We calculated the mean nearest-neighbour distance, minimum direct gap and density of 8 crystals of two elements with optB88-vdW, using SIESTA 5.4.2, and collected the results in the table.

<table>
<tr><th>crystal</th><th>structure</th><th>mean nearest-neighbour distance (Å)</th><th>minimum direct gap (eV)</th><th>density (g/cm³)</th></tr>
<tr><td>MgSe</td><td>wurtzite</td><td>2.5961</td><td>2.8</td><td>3.176</td></tr>
<tr><td>LiCl</td><td>rock salt</td><td>2.5733</td><td>6.4</td><td>2.065</td></tr>
<tr><td>Mg2Ge</td><td>antifluorite</td><td>2.7810</td><td>1.0</td><td>3.040</td></tr>
<tr><td>CdF2</td><td>fluorite</td><td>2.3643</td><td>3.5</td><td>6.137</td></tr>
<tr><td>Sb2O3</td><td>Pmmn</td><td>2.1095</td><td>0.8</td><td>5.782</td></tr>
<tr><td>AlN</td><td>wurtzite</td><td>1.9074</td><td>4.3</td><td>3.172</td></tr>
<tr><td>KI</td><td>rock salt</td><td>3.4893</td><td>4.1</td><td>3.244</td></tr>
<tr><td>PbTe</td><td>rock salt</td><td>3.2951</td><td>0.9</td><td>7.770</td></tr>
</table>

KI has the largest mean nearest-neighbour distance, 3.4893 Å, and AlN the smallest, 1.9074 Å. Knowing the minimum direct gap of a crystal here tells you little about its mean nearest-neighbour distance.